Values of surface energy, ionisation energy and band gap for films that contain sulfur

Each row holds one of 10 films that contain sulfur. The columns give surface energy, ionisation energy and band gap. The values come from calculations with PBEsol in Quantum ESPRESSO 7.5.

| crystal | crystal structure | film | surface energy (J/m²) | ionisation energy (eV) | band gap (eV) |
|---|---|---|---|---|---|
| La2FeS2O2(010) | C2/m | 3.9 Å | 0.9 | 3.0 | 0.2 |
| PtSnS4(110) | Imma | 5.1 Å | 0.6 | 5.6 | 0.3 |
| GeS(11-20) | R3m | 9.4 Å | 0.4 | 4.7 | 0.7 |
| TiSnS4(110) | Imma | 5.0 Å | 0.4 | 6.0 | 0.7 |
| In2S3(0001) | R-3c | 5.9 Å | 0.3 | 5.9 | 1.3 |
| CdS(110) | zinc blende | 12.4 Å | 0.4 | 6.0 | 1.4 |
| CsKS(110) | half-Heusler | 8.2 Å | 0.2 | 3.3 | 1.7 |
| ZnCd3Se2S2(010) | Cm | 8.3 Å | 0.3 | 6.0 | 1.8 |
| MgZnCd2S4(010) | Cm | 10.0 Å | 0.4 | 6.2 | 2.2 |
| Zn5SeS4(11-20) | R3m | 7.7 Å | 0.5 | 6.0 | 2.4 |

The band gap is largest for Zn5SeS4(11-20) (2.4 eV). It is smallest for La2FeS2O2(010) (0.2 eV). Crystals with a higher ionisation energy mostly have a larger band gap as well. The rule has exceptions. One exception is TiSnS4(110). Its ionisation energy of 6.0 eV exceeds the 3.3 eV of CsKS(110). Its band gap, 0.7 eV, is nevertheless smaller than the 1.7 eV of CsKS(110). For In2S3(0001) the ionisation energy is 5.9 eV, close to the 6.0 eV of Zn5SeS4(11-20). The band gap of In2S3(0001), 1.3 eV, differs clearly from the 2.4 eV of Zn5SeS4(11-20). Split the table by whether the crystals contain zinc. The 3 that do have a mean band gap of 2.1 eV. The others have a mean of 0.9 eV.